# The minimum direct gap and lattice parameter a of crystals of space group R3 that contain sulfur

Using PBE in VASP, we obtain the minimum direct gap and lattice parameter a of 11 crystals of space group R3 that contain sulfur. The table below lists the results. The column for mean atomic mass comes from the formula alone and not from the calculations.

```json
[
  {"crystal": "HfAg2WS6", "mean atomic mass (u)": 77.04, "minimum direct gap (eV)": 0.59, "a (Å)": 6.45},
  {"crystal": "ZrAg2WS6", "mean atomic mass (u)": 68.32, "minimum direct gap (eV)": 0.65, "a (Å)": 6.46},
  {"crystal": "TiAg2WS6", "mean atomic mass (u)": 63.98, "minimum direct gap (eV)": 0.65, "a (Å)": 6.36},
  {"crystal": "NaLiTaNbS6", "mean atomic mass (u)": 49.61, "minimum direct gap (eV)": 1.06, "a (Å)": 6.52},
  {"crystal": "NaLiNbPS6", "mean atomic mass (u)": 34.62, "minimum direct gap (eV)": 1.08, "a (Å)": 6.42},
  {"crystal": "NaLiTa2S6", "mean atomic mass (u)": 58.42, "minimum direct gap (eV)": 1.08, "a (Å)": 6.51},
  {"crystal": "Mg2NbAlS6", "mean atomic mass (u)": 36.09, "minimum direct gap (eV)": 1.24, "a (Å)": 6.23},
  {"crystal": "LuAlGa2S6", "mean atomic mass (u)": 53.38, "minimum direct gap (eV)": 1.27, "a (Å)": 6.33},
  {"crystal": "Na2Ta2S3O3", "mean atomic mass (u)": 55.21, "minimum direct gap (eV)": 1.34, "a (Å)": 6.08},
  {"crystal": "Sc2AlGaS6", "mean atomic mass (u)": 37.90, "minimum direct gap (eV)": 1.77, "a (Å)": 6.36},
  {"crystal": "MgSO", "mean atomic mass (u)": 24.12, "minimum direct gap (eV)": 2.10, "a (Å)": 7.73}
]
```

Where the minimum direct gap is larger, the mean atomic mass is mostly lower. The tendency does not hold for Na2Ta2S3O3 and NaLiNbPS6. With 1.34 eV against 1.08 eV, Na2Ta2S3O3 has the larger minimum direct gap, yet its mean atomic mass is higher: 55.21 u against 34.62 u. MgSO has the largest minimum direct gap in the table, 2.10 eV, and HfAg2WS6 has the smallest, 0.59 eV.